This table gives 6 crystals of three elements with their minimum direct gaps, calculated in VASP 6.6.1 with G0W0@PBE. Structures were relaxed beforehand with PBEsol. The mean atomic mass is fixed by the formula and is not a result of the runs.

```
crystal  structure  minimum direct gap (eV)  mean atomic mass (u)
K2MgH4      I4/mmm                    6.183                  15.2
YAl2N3        P3m1                    3.624                  30.8
AgNO3         R-3c                    3.520                  34.0
Hf2TiO6     I4/mmm                    3.047                  55.6
GaAlAs2     Pmc2_1                    1.824                  61.6
Cd2TeSe        R3m                    0.860                 107.8
```

Ordered by mean atomic mass, the crystals fall in exactly the reverse order of that by minimum direct gap. The minimum direct gap of K2MgH4, 6.183 eV, is the largest in the table. That of Cd2TeSe, 0.860 eV, is the smallest.